The density, elastic constant C44 and lattice parameter c in the following table were computed in the unnamed plane-wave code with r2SCAN, for 9 crystals with the wurtzite structure.

| crystal | density (g/cm³) | C44 (GPa) | c (Å) |
|---|---|---|---|
| CdTe | 5.65 | 12 | 7.596 |
| InP | 4.70 | 28 | 6.845 |
| AcN | 8.02 | 30 | 6.269 |
| GaAs | 5.28 | 39 | 6.587 |
| LaN | 5.79 | 40 | 5.858 |
| InN | 6.86 | 50 | 5.722 |
| SiGe | 3.93 | 51 | 6.455 |
| WN | 14.06 | 63 | 6.421 |
| AlN | 3.27 | 123 | 4.978 |

Of all the crystals here, AlN has the highest elastic constant C44 (123 GPa), while CdTe has the lowest (12 GPa). As a rule, a higher elastic constant C44 goes with a smaller lattice parameter c in this table, with some exceptions.

This does not hold for SiGe and AcN. Although SiGe has a higher elastic constant C44, 51 GPa against 30 GPa, its lattice parameter c of 6.455 Å is larger than the 6.269 Å of AcN. If you separate the 5 crystals that contain nitrogen from the others, the mean elastic constant C44 comes to 61 GPa for them and 32 GPa for the rest.